Calculated maximum gap near the Fermi level and maximum atomic spin moment of point defects in crystals that contain silicon

Table contents: maximum gap near the Fermi level and maximum atomic spin moment of 14 point defects in crystals that contain silicon, from SCAN calculations performed with VASP 6.6.1. Structural relaxation was performed with r2SCAN before the property calculations.

```
crystal     crystal structure                                      defect  max. gap near the Fermi level (eV)  max. spin moment of an atom (μB)
SiGe3O8                  Cmmm                   N-doped, cell of 24 atoms                               1.773                              0.63
HfSiC2                    R3m                  Ta-doped, cell of 28 atoms                               1.362                              0.11
SiGeN2O                    Cc                                      25% Ga                               3.458                              0.29
ZrSi3O8                  Cmmm  Si vacancy (site 2 of 2), cell of 23 atoms                               3.843                              0.65
SiC                  wurtzite                Si vacancy, cell of 35 atoms                               1.210                              0.36
ScTaSi2O8               I-4m2                  Sb-doped, cell of 36 atoms                               2.824                              0.20
Sc2Si2O7                 C2/m                Sc vacancy, cell of 32 atoms                               4.258                              0.58
MgSiP2O8                 Amm2   P vacancy (site 2 of 2), cell of 23 atoms                               3.008                              0.72
HfSiO4               I4_1/amd                  Br-doped, cell of 36 atoms                               2.609                              0.24
MgSiO3                   Cmcm                                      25% Bi                               3.046                              0.42
Si3Ge3N8                  P-6                   C-doped, cell of 28 atoms                               1.350                              0.40
Si2Ge3SnN8                 Pm                                     6.25% C                               1.228                              0.40
Mg2SiO4                Cmc2_1                   B-doped, cell of 42 atoms                               3.905                              0.55
SiS2                    I-42d                  Mn-doped, cell of 24 atoms                               0.914                              3.20
```

The largest maximum atomic spin moment is found for Mn-doped SiS2, the smallest maximum atomic spin moment for Ta-doped HfSiC2. No clear relation between maximum gap near the Fermi level and maximum atomic spin moment is apparent in this set.